Listed below are 6 crystals of space group Cmmm that contain oxygen with their formation energy, density, Young's modulus and lattice parameter a, all calculated with SevenNet-l3i5 using SevenNet.

| crystal | formation energy (eV/atom) | density (g/cm³) | Young's modulus (GPa) | a (Å) |
|---|---|---|---|---|
| NbPO4 | -1.93 | 5.22 | 270.39 | 6.7116 |
| SiTeO4 | -1.54 | 5.55 | 246.46 | 6.6527 |
| SnTeO4 | -1.21 | 6.27 | 159.16 | 7.0103 |
| GeTeO4 | -1.13 | 6.06 | 194.23 | 6.7676 |
| KLiTa2O6 | -2.61 | 6.58 | 237.78 | 7.9493 |
| TaAlO4 | -2.87 | 7.11 | 283.29 | 6.4365 |

As a tendency, the lattice parameter a and the Young's modulus move in opposite directions. Compared with SiTeO4, NbPO4 goes against the tendency. Its lattice parameter a is larger (6.7116 Å against 6.6527 Å), but its Young's modulus is higher (270.39 GPa against 246.46 GPa). Replacing one element by the next in its group decreases the Young's modulus each time: SiTeO4 246.46 GPa, GeTeO4 194.23 GPa, SnTeO4 159.16 GPa.